**Screening of crystals of space group P-6m2 that contain nitrogen: mean nearest-neighbour distance, electron–phonon coupling constant and basal-plane phonon-limited resistivity at 300 K**

Listed below are the mean nearest-neighbour distance, electron–phonon coupling constant and basal-plane phonon-limited resistivity at 300 K of 7 crystals of space group P-6m2 that contain nitrogen, as obtained from calculations at the PBEsol level with the unnamed code.

```
crystal  mean nearest-neighbour distance (Å)  electron–phonon coupling λ  basal-plane phonon-limited resistivity at 300 K (μΩ cm)
Ti2CN                                  2.033                        0.47                                                    41.77
NbVN2                                  2.109                        0.21                                                    19.70
TaVN2                                  2.113                        0.22                                                    25.19
Zr3NbN4                                2.236                        0.48                                                    73.12
Hf2CN                                  2.254                        0.40                                                    30.01
Zr2CN                                  2.283                        0.39                                                    28.67
Zr5C2N3                                2.314                        0.81                                                    81.54
```

The basal-plane phonon-limited resistivity at 300 K ranges from 19.70 μΩ cm for NbVN2 to 81.54 μΩ cm for Zr5C2N3. In this table the ranking by electron–phonon coupling constant and the ranking by basal-plane phonon-limited resistivity at 300 K coincide completely.

In the sequence Ti2CN 41.77 μΩ cm, Zr2CN 28.67 μΩ cm, Hf2CN 30.01 μΩ cm, only one element changes, descending one group of the periodic table, and the basal-plane phonon-limited resistivity at 300 K rises at some steps and falls at others. Of the crystals in the table, 3 contain zirconium. Their basal-plane phonon-limited resistivity at 300 K averages 61.11 μΩ cm, against 29.17 μΩ cm for the others.